**Table of elastic constant C11, density and maximum zone-centre phonon frequency without LO shift, crystals that contain zinc**

The table lists elastic constant C11, density and maximum zone-centre phonon frequency without LO shift for 14 crystals that contain zinc, calculated with MACE-MPA-0 in MACE.

```
crystal	structure	C11 (GPa)	density (g/cm³)	max. phonon at Γ, no LO shift (cm⁻¹)
Mg4ZnO5	I4/mmm	302.5	4.1	558
Mn2ZnAl	P4/mmm	225.0	6.3	304
ZrZn2	cubic Laves	169.3	7.4	190
ThZnIr	P-62m	162.5	13.2	156
Th2Zn17	R-3m	155.6	8.3	217
ZnCuO2	P-4m2	153.9	5.5	460
Mg2ZnCdO4	P3m1	148.7	4.5	567
Hf2ZnSi	P4/mmm	135.4	10.6	248
ZrZn4As2P2	P4/mmm	120.6	5.1	347
Zn4CdS5	I-4m2	112.1	4.2	308
Ca3ZnO4	P-6m2	105.9	3.3	522
Mn3Zn4Re	P4/mmm	105.5	9.2	246
Zn2HgS3	P3m1	93.3	5.3	311
Zn5TeSe2S2	R3m	86.6	4.8	293
```

In this set, elastic constant C11 does not follow density in any clear way.